**Calculated minimum optical phonon frequency, bulk modulus and Poisson's ratio for crystals of space group Imm2**

For 12 crystals of space group Imm2, SevenNet-0 calculations in SevenNet 0.13.0 yield the minimum optical phonon frequency, bulk modulus and Poisson's ratio shown in the table.

<table>
<tr><th>crystal</th><th>min. optical phonon at Γ (cm⁻¹)</th><th>bulk modulus (GPa)</th><th>Poisson's ratio</th></tr>
<tr><td>TiNbO4</td><td>85</td><td>91.93</td><td>0.42</td></tr>
<tr><td>Nb2PbS</td><td>54</td><td>138.23</td><td>0.41</td></tr>
<tr><td>ZrHfCr2W2</td><td>65</td><td>198.02</td><td>0.40</td></tr>
<tr><td>MgHg2Te2S</td><td>10</td><td>36.45</td><td>0.38</td></tr>
<tr><td>AlGaTlSb3</td><td>42</td><td>43.40</td><td>0.36</td></tr>
<tr><td>Mg4Cd3O7</td><td>49</td><td>103.50</td><td>0.36</td></tr>
<tr><td>TaVN2</td><td>148</td><td>329.00</td><td>0.35</td></tr>
<tr><td>TaMoN2</td><td>122</td><td>318.52</td><td>0.35</td></tr>
<tr><td>Co3Pd</td><td>89</td><td>160.69</td><td>0.34</td></tr>
<tr><td>CoNiCu2</td><td>109</td><td>154.75</td><td>0.34</td></tr>
<tr><td>TaNb5As2P4</td><td>44</td><td>175.06</td><td>0.34</td></tr>
<tr><td>TaNbAsP</td><td>114</td><td>171.21</td><td>0.34</td></tr>
</table>

TaVN2 has the highest minimum optical phonon frequency in the table, at 148 cm⁻¹, and MgHg2Te2S the lowest, at 10 cm⁻¹. A higher bulk modulus usually goes with a higher minimum optical phonon frequency in this set. One exception is TaNb5As2P4 compared with TiNbO4. Its bulk modulus is higher (175.06 GPa against 91.93 GPa), while its minimum optical phonon frequency is lower (44 cm⁻¹ against 85 cm⁻¹). CoNiCu2 and ZrHfCr2W2 form another counterexample. ZrHfCr2W2 carries the higher bulk modulus of the two, 198.02 GPa to 154.75 GPa, yet ZrHfCr2W2 ends up with a lower minimum optical phonon frequency, 65 cm⁻¹ versus 109 cm⁻¹. Crystals that contain tantalum, 4 in all, average 107 cm⁻¹ in minimum optical phonon frequency, against 63 cm⁻¹ for the remainder.